Worked example: longitudinal speed of sound and lattice parameter b of crystals of space group P2/m

The table below lists the longitudinal speed of sound and lattice parameter b of 12 crystals of space group P2/m. All values were calculated with PET-OMat-S+D3(BJ) in UPET 0.3.1.

<table>
<tr><th>crystal</th><th>longitudinal speed of sound (km/s)</th><th>b (Å)</th></tr>
<tr><td>K8SnPbI12</td><td>2.3</td><td>4.500</td></tr>
<tr><td>BiSbTe3</td><td>2.8</td><td>4.348</td></tr>
<tr><td>Al2PBrCl2</td><td>3.2</td><td>3.749</td></tr>
<tr><td>CaYScTe2Se2</td><td>4.0</td><td>4.166</td></tr>
<tr><td>CaSc2Te2Se2</td><td>4.2</td><td>4.046</td></tr>
<tr><td>Ca2Mg4Se3S3</td><td>6.0</td><td>3.852</td></tr>
<tr><td>Sc2AlIn3N6</td><td>7.1</td><td>3.203</td></tr>
<tr><td>YScAlInN4</td><td>7.5</td><td>3.232</td></tr>
<tr><td>YSc2InN4</td><td>7.6</td><td>3.283</td></tr>
<tr><td>Sc3AlIn2N6</td><td>8.0</td><td>3.156</td></tr>
<tr><td>Y2ScAlN4</td><td>8.0</td><td>3.239</td></tr>
<tr><td>Sc5AlN6</td><td>9.9</td><td>3.121</td></tr>
</table>

The highest longitudinal speed of sound in the table is found for Sc5AlN6 (9.9 km/s), and the lowest longitudinal speed of sound for K8SnPbI12 (2.3 km/s). As a rule, crystals with a higher longitudinal speed of sound are seen to have a smaller lattice parameter b, although there are exceptions. An exception to this tendency is formed by CaSc2Te2Se2 and Al2PBrCl2. The longitudinal speed of sound of CaSc2Te2Se2 is higher (4.2 km/s against 3.2 km/s), yet its lattice parameter b (4.046 Å) is larger than that of Al2PBrCl2 (3.749 Å). A second case of this kind is given by YSc2InN4 and Sc2AlIn3N6. The longitudinal speed of sound is 7.6 km/s for YSc2InN4 and 7.1 km/s for Sc2AlIn3N6, so it is higher for YSc2InN4. The lattice parameter b, however, is 3.283 Å for YSc2InN4 and 3.203 Å for Sc2AlIn3N6, which means that it is larger for YSc2InN4. If only the 6 crystals that contain nitrogen are considered, a mean longitudinal speed of sound of 8.0 km/s is obtained, compared with 3.8 km/s for the remaining crystals.